Below are density, formation energy and lattice parameter a of 11 crystals of space group P3m1 that contain nitrogen. None of the values is measured. They were computed in VASP 6.6.1 with rev-vdW-DF2.

\begin{tabular}{lrrr}
\hline
crystal & density (g/cm³) & formation energy (eV/atom) & a (Å) \\
\hline
AlPN2 & 2.85 & -0.246 & 3.06 \\
ScAlBN3 & 3.61 & -0.938 & 2.96 \\
GaB5SbN5 & 4.31 & -0.148 & 2.67 \\
AlIn2B3N6 & 4.74 & -0.022 & 2.72 \\
Ga3InB2N6 & 5.33 & 0.176 & 2.88 \\
Al3In3Sb2N4 & 5.77 & -0.589 & 3.22 \\
YGa4InN6 & 5.89 & -0.559 & 3.35 \\
In3B3AsN5 & 6.21 & -0.001 & 2.93 \\
Sb4IN & 6.62 & 0.229 & 3.88 \\
GaInBiN & 7.28 & 0.121 & 3.46 \\
AuBBrN & 7.67 & 0.657 & 3.44 \\
\hline
\end{tabular}

The lattice parameter a and the density tend to rise together. Crystals with a larger lattice parameter a mostly have a higher density. The trend fails for AlPN2 and AlIn2B3N6. By lattice parameter a, AlPN2 is ahead: 3.06 Å against 2.72 Å. By density, the result is lower for AlPN2: 2.85 g/cm³ against 4.74 g/cm³. Split the table by whether the crystals contain boron. The 6 that do average 2.93 Å in lattice parameter a. The rest average 3.39 Å.